Each of the 13 films that contain titanium in this table comes with its electron affinity, ionisation energy and minimum direct gap, as calculated with HSE06 in VASP 6.6.1. For the geometry, an earlier relaxation with PBEsol was used.

```
crystal           crystal structure                    film  electron affinity (eV)  ionisation energy (eV)  minimum direct gap (eV)
Ti2Rh2SbAs(110)                   –  8 Å, Sb at the surface                     4.0                    4.42                    0.433
TiSiC2(11-20)                   R3m                   4.8 Å                     3.7                    4.56                    0.878
TiC(110)                zinc blende                  11.6 Å                     3.1                    3.88                    0.918
ZrTiS4(010)                  P2_1/m                   5.5 Å                     5.4                    6.65                    1.341
TiSiO4(110)                    Imm2                   4.9 Å                     5.3                    7.03                    1.706
TiSiN2O(010)                     Cc                   5.8 Å                     2.9                    6.07                    3.146
Zr5Ti5S2O18(100)                  –  10 Å, S at the surface                     4.3                    8.06                    3.812
KLaTiO4(100)                 P4/nmm                   5.7 Å                     1.3                    5.18                    4.047
CaTiO3(001)                    Pnma                  10.7 Å                     2.9                    7.17                    4.312
TiO2(001)                         –   9 Å, O at the surface                     3.5                    7.62                    4.335
TiGeO4(001)                  I4_1/a                   5.1 Å                     4.1                    8.61                    4.488
TiGe2O6(001)                     C2                  11.6 Å                     4.2                    9.54                    5.394
CsRbTiF6(11-20)                P3m1                  12.1 Å                     2.8                    9.40                    6.631
```

CsRbTiF6(11-20) has the largest minimum direct gap in the table, at 6.631 eV, and Ti2Rh2SbAs(110) the smallest, at 0.433 eV. There is a clear tendency here for a higher ionisation energy to come with a larger minimum direct gap. Compare TiSiO4(110) with KLaTiO4(100). TiSiO4(110) has a higher ionisation energy, 7.03 eV against 5.18 eV, and still its minimum direct gap, at 1.706 eV, is smaller than that of KLaTiO4(100), at 4.047 eV. A further case involves Zr5Ti5S2O18(100) and CaTiO3(001): although Zr5Ti5S2O18(100) has the higher ionisation energy, 8.06 eV to the 7.17 eV of CaTiO3(001), the minimum direct gap of Zr5Ti5S2O18(100) is smaller, 3.812 eV against 4.312 eV.